### Table of band gap, Poisson's ratio, maximum zone-centre phonon frequency without LO shift and elastic constant C11 for crystals that contain selenium

The table below lists the band gap, Poisson's ratio, maximum zone-centre phonon frequency without LO shift and elastic constant C11 of 6 crystals that contain selenium, which I calculated with PBEsol in SIESTA.

```
crystal      structure  band gap (eV)  Poisson's ratio  max. phonon at Γ, no LO shift (cm⁻¹)  C11 (GPa)
AlPSe4             I-4            1.0           0.2386                                418.17       40.3
Na6Se2ClO8F      Fm-3m            3.3           0.2544                                776.23       67.1
SnSe         rock salt            0.0           0.2573                                 43.83      145.5
Mg2TeSe          P-6m2            1.2           0.2983                                339.98       86.5
Al3CuAs2Se2      P-4m2            1.0           0.3048                                397.05      123.9
ZnHgTeSe           R3m            0.0           0.3691                                182.85       71.2
```

No crystal in the table exceeds SnSe in elastic constant C11 (145.5 GPa), and none falls below AlPSe4 (40.3 GPa). Sorting the table by elastic constant C11 puts most crystals in roughly the reverse order by maximum zone-centre phonon frequency without LO shift, so a higher elastic constant C11 usually means a lower maximum zone-centre phonon frequency without LO shift. I find that Al3CuAs2Se2 and ZnHgTeSe break the tendency. Al3CuAs2Se2 has the higher elastic constant C11 (123.9 GPa to 71.2 GPa), while its maximum zone-centre phonon frequency without LO shift, 397.05 cm⁻¹, is higher than that of ZnHgTeSe, 182.85 cm⁻¹.